## Computed values of net spin moments per atom for crystals of two elements

We start with 10 crystals of two elements. Their net spin moments per atom were calculated with r2SCAN+rVV10 in the unnamed code, and the table shows the results. The structures themselves come from an earlier relaxation with PBEsol, not from the method used for the properties. The mean atomic mass, by contrast, is not a result of the calculations. It can be found from the formula.

| crystal | structure | net moment per atom (μB) | mean atomic mass (u) |
|---|---|---|---|
| NdGa3 | Cu3Au type | 0.00 | 88.4 |
| MnPt3 | Cu3Au type | 1.15 | 160.0 |
| MnSe2 | Pa-3 | 0.99 | 71.0 |
| NiPd | P4/mmm | 0.60 | 82.6 |
| Co2Cu | P2/m | 1.23 | 60.5 |
| GdCo5 | P6/mmm | 2.48 | 75.3 |
| EuB6 | Pm-3m | 0.98 | 31.0 |
| GdNi5 | P6/mmm | 1.48 | 75.1 |
| Co3B | Pnma | 1.03 | 46.9 |
| FeNi2 | I4/mmm | 1.38 | 57.7 |

GdCo5 stands out with the largest net spin moment per atom in the table (2.48 μB), while the smallest net spin moment per atom belongs to NdGa3 (0.00 μB). The net spin moment per atom and the mean atomic mass seem to vary independently in this set of crystals, with no clear pattern linking them. Averaged over the 3 crystals that contain cobalt, the net spin moment per atom is 1.58 μB. For the remaining crystals the average is 0.94 μB.